Results table: density, formation energy and mean nearest-neighbour distance of crystals of space group P4/mmm

For 7 crystals of space group P4/mmm, the density, formation energy and mean nearest-neighbour distance were calculated in GPAW 26.7.0 at the PBEsol level and are listed below.

| crystal | density (g/cm³) | formation energy (eV/atom) | mean nearest-neighbour distance (Å) |
|---|---|---|---|
| Sr2ZrTiO6 | 5.246 | -3.27 | 2.1341 |
| LuMgNO | 8.081 | -2.22 | 2.2302 |
| RbLaSn2S6 | 4.425 | -0.92 | 2.6853 |
| Y2InPdSi4 | 5.869 | -0.45 | 2.8760 |
| InPbSe2 | 7.497 | -0.46 | 2.9819 |
| GaTlSb2 | 8.486 | 0.08 | 3.0680 |
| Pb4Te2SeS | 8.210 | -0.39 | 3.1128 |

At the top of the density range sits GaTlSb2 with 8.486 g/cm³. At the bottom is RbLaSn2S6 with 4.425 g/cm³. By and large, density increases along with formation energy across these crystals. One exception: Y2InPdSi4 has the higher formation energy (-0.45 eV/atom against -2.22 eV/atom for LuMgNO), yet its density (5.869 g/cm³) is lower than that of LuMgNO (8.081 g/cm³).

Some of these crystals exist only on paper, and calculations like these do not tell which ones can be made.